Calculated maximum atomic spin moment, degree of spin polarisation near the Fermi level and density of states near the Fermi level for crystals of space group Cm that contain nickel

6 crystals of space group Cm that contain nickel. Columns: maximum atomic spin moment, degree of spin polarisation near the Fermi level and density of states near the Fermi level. Values calculated with PBE, run in Quantum ESPRESSO. Mean atomic mass is not a calculated result. It follows from the formula.

```
crystal    max. spin moment of an atom (μB)  degree of spin polarisation (%)  DOS within 0.2 eV of the Fermi level (states/eV per atom)  mean atomic mass (u)
CoNiPd2                               2.064                               77                                                      1.224                    83
Fe2CoNi                               2.641                               64                                                      0.881                    57
FeNi                                  2.745                               58                                                      0.771                    57
FeCo2NiB2                             2.116                               53                                                      1.036                    42
AlCoNi                                0.756                               42                                                      0.914                    48
NiCu2Ru                               0.316                               26                                                      1.163                    72
```

Crystals with a higher density of states near the Fermi level mostly have a smaller maximum atomic spin moment. CoNiPd2 vs AlCoNi: the density of states near the Fermi level of CoNiPd2 is higher (1.224 states/eV per atom vs 0.914 states/eV per atom), its maximum atomic spin moment larger (2.064 μB vs 0.756 μB). Contrary to the trend. The highest density of states near the Fermi level belongs to CoNiPd2 (1.224 states/eV per atom) and the lowest to FeNi (0.771 states/eV per atom). Averaged over the 3 crystals that contain iron, the density of states near the Fermi level is 0.896 states/eV per atom. Over the rest it is 1.100 states/eV per atom.